Table of bulk modulus, longitudinal speed of sound and Poisson's ratio for crystals of three elements

This table collects calculated values of bulk modulus, longitudinal speed of sound and Poisson's ratio for 9 crystals of three elements. The calculations used PET-OMAD-S as implemented in UPET 0.3.1.

\begin{tabular}{lrrr}
\hline
crystal & bulk modulus (GPa) & longitudinal speed of sound (km/s) & Poisson's ratio \\
\hline
W2MoSi6 (Fmmm) & 211.08 & 7.0 & 0.1892 \\
TaSiC2 (P6\_3mc) & 202.76 & 6.3 & 0.3119 \\
Hf3NbN4 (R-3m) & 252.53 & 6.0 & 0.2464 \\
HfTa2C3 (P2\_1/m) & 281.60 & 6.0 & 0.2521 \\
CaRh2Ge2 (I4/mmm) & 109.38 & 4.9 & 0.2927 \\
CdSn3Se4 (R-3m) & 56.03 & 3.6 & 0.3402 \\
TlCuSe2 (I-42d) & 55.12 & 3.4 & 0.3524 \\
LiTlSe2 (I-42d) & 29.99 & 2.8 & 0.3235 \\
InAgI2 (I4/mcm) & 22.27 & 2.3 & 0.3481 \\
\hline
\end{tabular}

At 281.60 GPa, the bulk modulus of HfTa2C3 is the highest in the table. At the other end stands InAgI2, with 22.27 GPa. On the whole, the crystals with the higher longitudinal speed of sound are also those with the higher bulk modulus. Compare W2MoSi6 with HfTa2C3. The longitudinal speed of sound is 7.0 km/s for W2MoSi6 and 6.0 km/s for HfTa2C3. The bulk modulus, however, is 211.08 GPa for W2MoSi6 and 281.60 GPa for HfTa2C3, so it is lower for W2MoSi6.